Listed are 16 crystals of space group P-4m2 that contain sulfur with their lattice parameter a and formation energy, all calculated with PBE as implemented in the unnamed code.

| crystal | a (Å) | formation energy (eV/atom) |
|---|---|---|
| CuHgTeS | 4.042 | -0.0886 |
| HgPbS2 | 4.456 | -0.2345 |
| CdHgTeS | 4.459 | -0.3254 |
| ZnHgTeS | 4.272 | -0.3401 |
| MnHgS2 | 4.101 | -0.3498 |
| CdHgS2 | 4.219 | -0.4028 |
| HfSn3S8 | 4.269 | -0.4593 |
| Zn2SeS | 3.951 | -0.7556 |
| MgHgS2 | 4.156 | -0.7845 |
| MgMnS2 | 3.959 | -1.0331 |
| HfTi3S8 | 4.268 | -1.0351 |
| HfTiS4 | 4.307 | -1.1172 |
| ZrTiS4 | 4.321 | -1.1347 |
| Zr2HfTiS8 | 4.363 | -1.2277 |
| Zr3HfS8 | 4.408 | -1.3374 |
| YNbS2O2 | 4.074 | -1.6146 |

The lattice parameter a of CdHgTeS, 4.459 Å, is the largest lattice parameter a listed, while that of Zn2SeS, 3.951 Å, is the smallest lattice parameter a. Knowing the formation energy of a crystal here says little about its lattice parameter a. Averaged over the 3 crystals that contain zirconium, the lattice parameter a is 4.364 Å, compared with 4.195 Å for the rest.